This report covers 14 aluminium vacancies. Their density of states near the Fermi level and defect formation energy were obtained from r2SCAN calculations carried out in VASP and are given in the following table.

| crystal | crystal structure | defect | DOS within 0.4 eV of the Fermi level (states/eV per atom) | defect formation energy (eV) |
|---|---|---|---|---|
| Al6Co3NiRu2 | Pmmm | Al vacancy (next to 6 Al, 4 Co, 2 Ni and 2 Ru), cell of 23 atoms | 0.52 | 3.9 |
| Ti3Ta3Al2C4 | P3m1 | Al vacancy (next to 6 Al and 6 Ti), cell of 47 atoms | 0.40 | 3.2 |
| TiAl | P4/mmm | Al vacancy, cell of 31 atoms | 0.83 | 3.0 |
| Ti2NbAl9 | C2/m | Al vacancy (site 2 of 4), cell of 23 atoms | 0.49 | 3.0 |
| Zr2Al3Au | R-3m | Al vacancy, cell of 47 atoms | 0.71 | 2.8 |
| HfAl | P4/mmm | Al vacancy, cell of 31 atoms | 0.67 | 2.8 |
| Al3In3Sb2AsP3 | Pmm2 | Al vacancy (next to 3 P and 1 Sb), cell of 47 atoms | 0.09 | 2.4 |
| ZrAl2 | P6_3/mmc | Al vacancy (site 2 of 2), cell of 35 atoms | 0.47 | 2.3 |
| Al2RhIr | P4/mmm | Al vacancy, cell of 31 atoms | 0.15 | 2.2 |
| Ti3Al8Mo | Imm2 | Al vacancy (site 1 of 8), cell of 23 atoms | 0.48 | 1.9 |
| ZrAl3 | I4/mmm | Al vacancy (site 3 of 3), cell of 39 atoms | 0.28 | 1.9 |
| Ti3Al8W | Amm2 | Al vacancy (next to 8 Al, 2 Ti and 2 W), cell of 35 atoms | 0.46 | 1.5 |
| ScAl2 | cubic Laves | Al vacancy, cell of 23 atoms | 0.64 | 1.3 |
| TiAl3 | C2/m | Al vacancy (next to 12 Al), cell of 23 atoms | 0.59 | 0.7 |

Within this set of crystals, the density of states near the Fermi level gives no reliable indication of the defect formation energy. The density of states near the Fermi level ranges from 0.09 states/eV per atom for the Al vacancy in Al3In3Sb2AsP3 to 0.83 states/eV per atom for the Al vacancy in TiAl.

The energies listed are for neutral defects, the atoms being exchanged with the pure elements.